# Crystals that contain nickel compared by maximum atomic spin moments

We calculated the maximum atomic spin moments of 8 crystals that contain nickel with PBEsol, running the calculations in VASP. The table gathers the results. Note the difference in origin: the mean atomic mass follows from the formula, not from the calculations.

```
crystal,structure,max. spin moment of an atom (μB),mean atomic mass (u)
NdAl3NiPd,P6_3/mmc,2.99,65.05
VNiSbO6,Cc,1.47,36.38
MnZn4Ni3,P4/mmm,2.81,61.57
Zr2CoNiO6,R3,2.56,39.61
Ni2Ag3,C2/m,0.23,88.20
ZnNiO2,P-4m2,1.11,39.02
FeNi2Pd,P4/mmm,2.99,69.91
SrNiO2,Pnma,0.99,44.58
```

The maximum atomic spin moment and the mean atomic mass do not follow each other in any clear way across these crystals.